Listed are 17 crystals with the Heusler structure with their net spin moment per atom, elastic constant C11, transverse speed of sound and degree of spin polarisation near the Fermi level, all calculated with PBEsol as implemented in the unnamed code.

```
crystal  net moment per atom (μB)  C11 (GPa)  transverse speed of sound (km/s)  degree of spin polarisation (%)
TmInFe2                     1.403     123.81                               1.9                            74.66
FeCo2Pb                     1.393     184.63                               1.7                            72.36
MnCo2Si                     1.250     350.21                               3.9                            97.99
MnCo2Ge                     1.250     310.94                               3.4                            97.34
AlFeCo2                     1.237     386.78                               3.8                            54.75
TaFeRu2                     1.139     378.70                               2.9                            20.09
LuMnRh2                     1.095     227.12                               2.2                            45.84
FeRu2Sn                     1.026     320.27                               3.0                            56.80
MnGaCo2                     1.018     277.40                               3.3                            76.36
VRuGe2                      0.630     276.04                               1.9                             6.15
TiAl2Pt                     0.519     198.22                               2.7                            61.66
TmInAg2                     0.347      89.28                               1.4                            82.18
TmInAu2                     0.347     109.51                               1.3                            82.41
Ti2VPt                      0.211     291.75                               2.7                            58.72
AlFe2Mo                     0.197     288.22                               3.0                            81.86
VMn2Si                      0.185     407.55                               4.4                            31.36
HfVMn2                      0.115     381.21                               2.7                            19.42
```

The elastic constants C11 span 89.28 GPa (TmInAg2) to 407.55 GPa (VMn2Si). The transverse speed of sound tends to follow the elastic constant C11: a higher elastic constant C11 usually comes with a higher transverse speed of sound.

The tendency does not hold for HfVMn2 and MnGaCo2. With a higher elastic constant C11 (381.21 GPa against 277.40 GPa), HfVMn2 still has a lower transverse speed of sound (2.7 km/s against 3.3 km/s). With elastic constants C11 of 277.40 GPa and 276.04 GPa, MnGaCo2 and VRuGe2 are almost alike in elastic constant C11, yet their transverse speeds of sound differ clearly: 3.3 km/s against 1.9 km/s.